# Crystals of two elements and their volume per atom and density

Table entries give the volume per atom and density for 14 crystals of two elements. These values come from LDA+SOC calculations carried out in the unnamed plane-wave code.

```
crystal             volume per atom (Å³)  density (g/cm³)
AlCd3 (P-3m1)                      19.59              7.7
AgCl (rock salt)                   19.19              6.2
GaAs (zinc blende)                 21.97              5.5
CdS (rock salt)                    19.03              6.3
ZnSe (zinc blende)                 21.57              5.6
LaSe (rock salt)                   26.67              6.8
ZnS (wurtzite)                     18.59              4.4
SnSb (rock salt)                   27.57              7.2
YHg (CsCl type)                    23.51             10.2
LaS (rock salt)                    23.97              5.9
GaNi (CsCl type)                   11.38              9.4
KIr (CsCl type)                    20.98              9.2
GaN (zinc blende)                  11.05              6.3
MgTe (wurtzite)                    32.42              3.9
```

No clear trend connects the density with the volume per atom here. The mean atomic mass divided by the volume per atom gives the density. If the mass is in u and the volume in Å³, the quotient is multiplied by 1.6605. The result is then in g/cm³.